## Calculated values of surface energy and mean nearest-neighbour distance for films that contain carbon

Here I collect 12 films that contain carbon and give their surface energy and mean nearest-neighbour distance, each calculated with MACE-MPA-0 using MACE.

| crystal | crystal structure | film | surface energy (J/m²) | mean nearest-neighbour distance (Å) |
|---|---|---|---|---|
| MoC(11-20) | WC type | 7.2 Å | 3.2 | 2.1261 |
| Ti2CN(11-20) | R-3m | 6.1 Å | 3.2 | 2.0156 |
| TaVC2(10-10) | R-3m | 4.4 Å | 3.0 | 2.0216 |
| Ta2NbC3(10-10) | P-3m1 | 10.9 Å | 2.9 | 2.1368 |
| TaNbC2(11-20) | P-6m2 | 7.8 Å | 2.7 | 2.1648 |
| HfNbCN(11-20) | R3m | 6.4 Å | 2.5 | 2.1030 |
| TiTaNbC3(010) | Imm2 | 6.7 Å | 2.0 | 2.1512 |
| ZrTiC2(110) | P4/mmm | 4.5 Å | 2.0 | 2.1309 |
| TaNb2C3(010) | Immm | 6.7 Å | 1.8 | 2.1774 |
| SrHfCO(11-20) | R3m | 3.4 Å | 0.9 | 2.1300 |
| In2CO(11-20) | P3m1 | 7.4 Å | 0.9 | 2.1393 |
| Si2GeC(11-20) | R3m | 3.5 Å | 0.8 | 1.9359 |

The mean nearest-neighbour distance ranges from 1.9359 Å for Si2GeC(11-20) to 2.1774 Å for TaNb2C3(010). The mean nearest-neighbour distance and the surface energy do not appear to be related in any clear way here. The mean nearest-neighbour distance of MoC(11-20) (2.1261 Å) is close to that of ZrTiC2(110) (2.1309 Å). Their surface energies, however, differ clearly, at 3.2 J/m² and 2.0 J/m².